Fermi velocities of crystals of space group Cmcm

Given below are Fermi velocities of 7 crystals of space group Cmcm, as calculated with LDA (VWN) using FLEUR. A separate r2SCAN relaxation preceded these calculations. The mean atomic mass is given by the chemical formula alone and was not calculated.

```
crystal  mean atomic mass (u)  mean Fermi velocity (×10⁵ m/s)
AuSn                    157.8                            10.4
MoB                      53.4                             5.8
LuSi                    101.5                             5.0
HfAl                    102.7                             4.6
HfPt                    186.8                             4.3
GaMo                     82.8                             3.7
YbSi                    100.6                             1.1
```

The mean atomic mass and the Fermi velocity appear unrelated here. The mean atomic mass of LuSi (101.5 u) is close to that of YbSi (100.6 u). Their Fermi velocity, however, is 5.0 ×10⁵ m/s and 1.1 ×10⁵ m/s respectively.